For 8 crystals of space group R-3m, the mean nearest-neighbour distance, formation energy and density were calculated with SevenNet-l3i5 using SevenNet 0.13.0. The results are given below.

```
crystal      mean nearest-neighbour distance (Å)  formation energy (eV/atom)  density (g/cm³)
Cs4NbInBr12                               2.8763                     -1.4298              3.8
CuPt                                      2.6652                     -0.1510             15.3
SbAs3                                     2.5897                     -0.0030              5.7
Ta2Co9Mo                                  2.4858                     -0.2160             11.5
Mg3Zn2O5                                  2.1358                     -2.1395              4.8
Al4C                                      2.1178                      0.3247              2.0
Al4C3                                     1.9745                     -0.1643              2.9
TiMn2B6                                   1.8994                     -0.5806              5.3
```

The formation energy ranges from -2.1395 eV/atom for Mg3Zn2O5 to 0.3247 eV/atom for Al4C. The formation energy and the mean nearest-neighbour distance show no clear relation in this table.